Computed volume per atom and density for crystals that contain carbon

Here we report calculated volume per atom and density for 14 crystals that contain carbon. All values come from PBE calculations run in SIESTA 5.4.2.

```
crystal             volume per atom (Å³)  density (g/cm³)
Si2GeSnC2 (Cm)                     15.74            4.775
Si6GeC3 (R3m)                      14.39            3.198
HfSiC2 (P6_3mc)                    13.44            7.122
ScAgC2 (P4/nmm)                    13.07            5.616
Hf2Nb3SiCN3 (Imm2)                 12.68            9.399
Zr7HfC3N5 (Cm)                     12.48            7.676
Ge2Sn3C9 (R3m)                     12.40            5.831
YNiC2 (Amm2)                       12.23            5.823
Hf5TiC2N4 (P-3m1)                  11.76           12.005
Ta3Nb2C5 (C2/m)                    11.27           11.624
TaNbC2 (P3m1)                      11.27           10.976
TaNb2CN2 (P-6m2)                   11.18           10.069
WC (WC type)                       10.58           15.365
VW3CN3 (P3m1)                      10.09           13.509
```

The density is highest for WC (15.365 g/cm³) and lowest for Si6GeC3 (3.198 g/cm³). On the whole, the density falls as the volume per atom rises. One departure concerns Hf2Nb3SiCN3 and YNiC2. With 12.68 Å³, Hf2Nb3SiCN3 has a larger volume per atom than YNiC2 with 12.23 Å³, but its density is higher: 9.399 g/cm³ compared with 5.823 g/cm³. Comparing Hf2Nb3SiCN3 with YNiC2, the first has more volume per atom but still the higher density. This follows from its heavier atoms, with a mean mass of 72 u rather than 43 u. The 3 crystals that contain germanium have a mean density of 4.601 g/cm³, compared with 9.926 g/cm³ for the rest.